The table below lists the elastic constant C11, density, elastic constant C44 and formation energy of 10 crystals of two elements, calculated with PET-OMat-S in UPET.

<table>
<tr><th>crystal</th><th>C11 (GPa)</th><th>density (g/cm³)</th><th>C44 (GPa)</th><th>formation energy (eV/atom)</th></tr>
<tr><td>FeNi5 (P-3m1)</td><td>315.88</td><td>8.865</td><td>78.8</td><td>-0.008</td></tr>
<tr><td>YPd3 (Cu3Au type)</td><td>161.75</td><td>9.652</td><td>64.2</td><td>-0.868</td></tr>
<tr><td>ThBi2 (P4/nmm)</td><td>96.59</td><td>11.054</td><td>17.9</td><td>-0.497</td></tr>
<tr><td>Mg2Ge (antifluorite)</td><td>103.88</td><td>3.057</td><td>35.4</td><td>-0.270</td></tr>
<tr><td>Pd2Ir7 (P-31m)</td><td>502.42</td><td>19.622</td><td>129.0</td><td>0.075</td></tr>
<tr><td>CaIr2 (cubic Laves)</td><td>230.95</td><td>12.965</td><td>73.0</td><td>-0.464</td></tr>
<tr><td>Si13Ge (R3m)</td><td>171.32</td><td>2.518</td><td>52.7</td><td>0.004</td></tr>
<tr><td>Al3Ag (I4/mmm)</td><td>96.03</td><td>4.610</td><td>2.1</td><td>0.040</td></tr>
<tr><td>Ga2Pb (cubic Laves)</td><td>39.21</td><td>8.020</td><td>1.4</td><td>0.051</td></tr>
<tr><td>In2Co3 (R-3m)</td><td>162.13</td><td>8.736</td><td>31.7</td><td>0.111</td></tr>
</table>

The elastic constant C44 ranges from 1.4 GPa for Ga2Pb to 129.0 GPa for Pd2Ir7. Where the elastic constant C11 is higher, the elastic constant C44 is in most cases higher too. This does not hold for Si13Ge and YPd3. The elastic constant C11 of Si13Ge is higher (171.32 GPa against 161.75 GPa), while its elastic constant C44 is lower (52.7 GPa against 64.2 GPa).